# The volume per atom, density and density of states near the Fermi level of crystals that contain carbon from calculation

For 10 crystals that contain carbon, the volume per atom, density and density of states near the Fermi level were computed at the LAK level with VASP. The values are given in the table.

```
crystal              volume per atom (Å³)  density (g/cm³)  DOS within 0.2 eV of the Fermi level (states/eV per atom)
VC (P6_3/mmc)                       10.79             4.85                                                       0.66
Ta3AlC4 (Cmmm)                      10.94            11.73                                                       0.25
Hf2Ti3C2N3 (I4/mmm)                 11.01             8.54                                                       0.35
Cr2AlC (P6_3/mmc)                   11.14             5.33                                                       0.66
HfTa4C5 (C2/m)                      11.56            13.83                                                       0.25
Hf4CN3 (Pm-3m)                      11.96            13.32                                                       0.25
Zr2HfCN2 (P3m1)                     12.50             8.88                                                       0.28
ZrHf4C4N (R3m)                      12.64            11.40                                                       0.14
Ti4AlGaC2 (P-6m2)                   14.08             4.60                                                       0.33
Ta2C (P-31m)                        14.15            14.63                                                       0.30
```

In general, a higher density of states near the Fermi level went together with a lower density, although not in every case. Against this tendency, the density of states near the Fermi level of Ta2C (0.30 states/eV per atom) exceeded that of ZrHf4C4N (0.14 states/eV per atom), while the density of Ta2C, at 14.63 g/cm³, was higher than that of ZrHf4C4N, at 11.40 g/cm³. Cr2AlC and Ti4AlGaC2 formed a further exception: the density of states near the Fermi level of Cr2AlC was higher (0.66 states/eV per atom against 0.33 states/eV per atom), whereas its density was higher (5.33 g/cm³ against 4.60 g/cm³). The extremes of the density were 14.63 g/cm³ for Ta2C and 4.60 g/cm³ for Ti4AlGaC2.